Using UPET 0.3.1 with PET-MAD-S 1.6, the volume per atom and density were calculated for 14 crystals that contain ruthenium, and the results are gathered in the table. Unlike the other columns, the mean atomic mass comes from the formula alone rather than from the calculations.

```
crystal	structure	volume per atom (Å³)	mean atomic mass (u)	density (g/cm³)
TiRuC	P-62m	11.03	53.6	8.1
Ru7B3	P6_3mc	11.34	74.0	10.8
TiCo3Ru3Mo	P4mm	12.67	78.0	10.2
CuRuWMo	Pmm2	14.16	111.1	13.0
CoIrRu2Si8	R3m	14.47	56.5	6.5
AgRu2W	Heusler	14.69	123.5	14.0
NbRu2Mo	I4/mmm	15.20	97.7	10.7
Ru2Ge3	P-4c2	15.32	84.0	9.1
TaRu	Imma	15.89	141.0	14.7
Ta2NbRu3	P4/mmm	15.89	126.3	13.2
ScTaRu2	Heusler	16.03	107.0	11.1
Ta3Ru2	P4/mmm	16.18	149.0	15.3
RuSe2	Pa-3	17.98	86.3	8.0
Lu3Ru2	P6_3/m	22.09	145.4	10.9
```

There is a general trend for the volume per atom to be larger where the mean atomic mass is higher. Still, there are departures from the trend, such as CuRuWMo and Ru2Ge3. Here CuRuWMo has the higher mean atomic mass, at 111.1 u against 84.0 u, while its volume per atom is smaller, at 14.16 Å³ against 15.32 Å³. Likewise, the mean atomic mass of AgRu2W (123.5 u) is higher than that of RuSe2 (86.3 u), even though the volume per atom of AgRu2W is smaller: 14.69 Å³ against 17.98 Å³. Of all entries, Lu3Ru2 shows the largest volume per atom, 22.09 Å³, and TiRuC the smallest, 11.03 Å³.